Computed ionisation energy, minimum direct gap and electron affinity of films that contain selenium

Covered here: 10 films that contain selenium, each with its ionisation energy, minimum direct gap and electron affinity as calculated by r2SCAN+D3(BJ) in VASP. Before the calculations, each structure was relaxed with PBE.

```
crystal	crystal structure	film	ionisation energy (eV)	minimum direct gap (eV)	electron affinity (eV)
Mg2SeS(11-20)	P3m1	8.3 Å	6.68	3.71	3.006
MgCd4Se5(11-20)	R3m	4.4 Å	6.14	2.45	3.691
Bi2Sb2Te3Se3(010)	Cm	8.4 Å	5.41	1.43	4.089
CdHgTeSe(11-20)	–	9 Å, Te at the surface	5.63	1.46	4.163
CdHg4Se5(100)	I-4m2	4.4 Å	5.70	1.45	4.243
CdHgSeS(11-20)	–	9 Å, S at the surface	5.96	1.42	4.540
HgCdSe2(11-20)	–	9 Å, Se at the surface	5.93	1.35	4.578
BiSb3Te5Se(010)	Cm	6.4 Å	4.95	0.32	4.666
GeSe2(110)	I-42d	12.9 Å	6.40	1.72	4.697
In2SeS2(100)	C2	14.8 Å	6.20	0.86	5.338
```

At 5.338 eV, the electron affinity of In2SeS2(100) is the largest listed. Mg2SeS(11-20) sits at the other end with 3.006 eV. In general, a larger electron affinity goes with a smaller minimum direct gap in this table. For GeSe2(110) (electron affinity 4.697 eV, minimum direct gap 1.72 eV) and Bi2Sb2Te3Se3(010) (electron affinity 4.089 eV, minimum direct gap 1.43 eV), the tendency fails: the larger electron affinity belongs to GeSe2(110), yet its minimum direct gap is larger.